Here are 10 films that contain cadmium. For each one we give the band gap and surface energy, calculated with PBEsol in VASP.

| crystal | crystal structure | film | band gap (eV) | surface energy (J/m²) |
|---|---|---|---|---|
| MgZnCdO3(010) | Cm | 8.3 Å | 1.31 | 1.06 |
| Mg2ZnCdS4(11-20) | R-3m | 9.2 Å | 0.76 | 0.83 |
| CdS(110) | rock salt | 9.5 Å | 0.00 | 0.74 |
| CaCd3(111) | Cu3Au type | 7.9 Å | 0.00 | 0.58 |
| MgCd2Se3(100) | I-4m2 | 10.7 Å | 1.60 | 0.40 |
| CdHgS2(10-10) | P6_3mc | 7.2 Å | 0.80 | 0.34 |
| MgCdTe2(110) | I-42d | 6.9 Å | 1.90 | 0.34 |
| Mn3Cd2Te5(11-20) | R3m | 9.0 Å | 0.00 | 0.32 |
| ZnCdHgSe3(11-20) | P3m1 | 8.4 Å | 1.15 | 0.25 |
| CdHg4S5(100) | Imm2 | 4.2 Å | 1.36 | 0.22 |

The surface energy and the band gap do not follow each other in any clear way in this set.